The 9 crystals that contain nitrogen in the table below are compared by their density and mean nearest-neighbour distance, which were computed with the unnamed code at the HSE06 level. The column for mean atomic mass follows from the formula alone and is therefore not a calculated result.

```
crystal,density (g/cm³),mean atomic mass (u),mean nearest-neighbour distance (Å)
HfTa3CN3 (Pm-3m),14.80,96.9,2.215
Zr2HfAlN (Cmcm),7.79,80.4,2.378
HfMoN2 (P312),11.66,75.6,2.211
Ta2VCN2 (Pm),11.69,75.5,2.051
InN (rock salt),8.57,64.4,2.319
Zr4CN3 (Cmmm),7.17,52.4,2.288
Mg2InN (R-3m),4.31,44.4,2.392
Sc2GaN3 (C2/c),5.21,33.6,2.172
Sc3AlN4 (Amm2),3.28,27.2,1.995
```

Of all the crystals in the table, HfTa3CN3 has the highest density at 14.80 g/cm³, while Sc3AlN4 has the lowest density at 3.28 g/cm³. There is a tendency in the table for a higher mean atomic mass to go together with a higher density, even if not every crystal fits it. When Zr2HfAlN and Ta2VCN2 are compared, the tendency is reversed: Zr2HfAlN has the higher mean atomic mass, 80.4 u against 75.5 u, yet its density is lower, 7.79 g/cm³ against 11.69 g/cm³. For Zr2HfAlN the volume per atom is 17.1 Å³, while for Ta2VCN2 it is 10.7 Å³. Because density is obtained by dividing the mean atomic mass by the volume per atom, this larger volume is why Zr2HfAlN is the less dense crystal, even though its atoms are heavier. If the table is split into the 3 crystals that contain hafnium and the others, the mean density is 11.42 g/cm³ for the first group and 6.71 g/cm³ for the second.

It should be kept in mind that calculations of this kind do not show whether all of these crystals can actually be made, and some of them exist only on paper.